For this exercise, the formation energy and minimum direct gap of 13 crystals of space group R3 that contain oxygen were calculated with PBE, using GPAW, and collected in the table below. The mean atomic mass in the table was not a result of the calculations but followed directly from the formula.

| crystal | mean atomic mass (u) | formation energy (eV/atom) | minimum direct gap (eV) |
|---|---|---|---|
| La5YO9 | 61.8 | -3.3962 | 4.034 |
| Y3AlO6 | 39.0 | -3.3251 | 4.699 |
| ZrTiZn2O6 | 36.6 | -2.4396 | 3.313 |
| Mg2WGeO6 | 40.1 | -2.1215 | 2.002 |
| ZrFe2PbO6 | 50.6 | -1.7794 | 0.969 |
| TiFe2PbO6 | 46.3 | -1.6639 | 0.843 |
| Zn4SiGeSn2O12 | 39.6 | -1.6008 | 1.492 |
| Na3NbH6O7 | 16.5 | -1.5936 | 4.802 |
| TiFe2RuO6 | 35.7 | -1.5888 | 0.239 |
| Zn2WGeO6 | 48.3 | -1.5666 | 2.002 |
| AlNi2SbO6 | 36.2 | -1.4540 | 0.891 |
| MgCdPb2O6 | 64.7 | -1.2604 | 0.426 |
| Pt3PO4F3 | 67.0 | -0.8371 | 0.630 |

As a rule, though not without exceptions, the crystals with the larger minimum direct gap were those with the lower formation energy. One exception was Na3NbH6O7. Its minimum direct gap of 4.802 eV was larger than the 2.002 eV of Mg2WGeO6, but its formation energy of -1.5936 eV/atom was higher than the -2.1215 eV/atom of Mg2WGeO6. Taking only the 3 crystals that contain iron, we obtained a mean minimum direct gap of 0.684 eV, compared with 2.429 eV for all others.